Crystals that contain oxygen, calculated minimum direct gaps

This page collects calculated minimum direct gaps for 18 crystals that contain oxygen. The calculations were carried out in Quantum ESPRESSO at the PBE+D2 level. The crystal structures had been relaxed with PBE before these calculations. The mean atomic mass is not a calculated result but follows from the formula.

| crystal | mean atomic mass (u) | minimum direct gap (eV) |
|---|---|---|
| SiO2 (C2) | 20 | 5.7 |
| Si2N2O (Cmc2_1) | 20 | 4.9 |
| ZrSiO4 (F-43m) | 31 | 4.9 |
| TiSiO4 (P2) | 23 | 3.9 |
| LiIO3 (P6_3) | 36 | 3.8 |
| KNbO3 (R3m) | 36 | 3.4 |
| Mg3Zn2O5 (Immm) | 28 | 2.8 |
| Sr2ZrTiO6 (P4/mmm) | 41 | 2.4 |
| GaInO3 (R-3) | 47 | 1.7 |
| NaCuO (I4/mmm) | 34 | 1.4 |
| Zn3AlInO6 (R3m) | 39 | 1.3 |
| GaIn3O6 (R3) | 51 | 1.3 |
| NbCuO3 (R-3) | 41 | 1.2 |
| Ag2PdP2O7 (C2/c) | 41 | 1.2 |
| NbCuO3 (C2/m) | 41 | 1.1 |
| NbCuO3 (R3c) | 41 | 0.9 |
| NaCu7O4 (C2/m) | 44 | 0.8 |
| SnO2 (rutile) | 50 | 0.7 |

- The minimum direct gap of SiO2, 5.7 eV, is the largest value in the table. At the other end, 0.7 eV is obtained for SnO2.
- Crystals with a larger minimum direct gap tend to have a lower mean atomic mass.
- GaIn3O6 and NbCuO3 (R3c) go against this. Although the minimum direct gap of GaIn3O6 (1.3 eV) is larger than that of NbCuO3 (R3c) (0.9 eV), a higher mean atomic mass is obtained for GaIn3O6: 51 u against 41 u.
- Averaged over the 4 crystals that contain silicon, the minimum direct gap is 4.9 eV. For the remaining crystals, the average is 1.7 eV.